Crystals of space group I-42m compared by maximum zone-centre phonon frequency without LO shift and minimum optical phonon frequency

Below are 12 crystals of space group I-42m. The maximum zone-centre phonon frequency without LO shift and minimum optical phonon frequency shown for them are MACE-MPA-0 results from MACE. The mean atomic mass is given by the composition. The calculations do not produce it.

```
crystal     mean atomic mass (u)  max. phonon at Γ, no LO shift (cm⁻¹)  min. optical phonon at Γ (cm⁻¹)
In2CdGeBi4                156.32                                160.19                               20
ZnCu2GeSe4                 72.62                                242.66                               62
InAgSi2O6                  37.49                                779.31                             -180
YScAl2O6                   28.38                                794.52                             -249
Zr2HfTiO8                  44.73                                720.30                               89
Cu3BiO4                    57.95                                463.12                              -83
SrLaZr2O6                  50.50                                600.45                             -102
SrCaSn2O6                  46.11                                725.63                             -137
Zr2HfTiSe8                 86.71                                238.79                               14
LaTiAl2O6                  33.67                                765.80                             -238
Zr2HfTiS8                  55.44                                332.09                              -36
LiMn2InTe4                 92.75                                331.36                               47
```

Now compare the maximum zone-centre phonon frequency without LO shift with the minimum optical phonon frequency. Crystals whose maximum zone-centre phonon frequency without LO shift is higher mostly have a lower minimum optical phonon frequency. This is a tendency, not a strict rule. Not every pair follows this. For Zr2HfTiO8, the maximum zone-centre phonon frequency without LO shift is 720.30 cm⁻¹, above the 238.79 cm⁻¹ of Zr2HfTiSe8. But the minimum optical phonon frequency of Zr2HfTiO8 is 89 cm⁻¹, which is higher than the 14 cm⁻¹ of Zr2HfTiSe8. In the table, Zr2HfTiO8 has the highest minimum optical phonon frequency. That value is 89 cm⁻¹. At the other end sits YScAl2O6, with -249 cm⁻¹. Zr2HfTiO8 and SrCaSn2O6 almost match in maximum zone-centre phonon frequency without LO shift: 720.30 cm⁻¹ against 725.63 cm⁻¹. In minimum optical phonon frequency they differ clearly: 89 cm⁻¹ against -137 cm⁻¹. Take this series: Zr2HfTiO8 89 cm⁻¹, Zr2HfTiS8 -36 cm⁻¹, Zr2HfTiSe8 14 cm⁻¹. One element steps down its group. The minimum optical phonon frequency goes up at some steps and down at others. The table lists the phonon frequencies. Any negative value in it is really an imaginary frequency. Where one shows up, the structure is not stable in this form.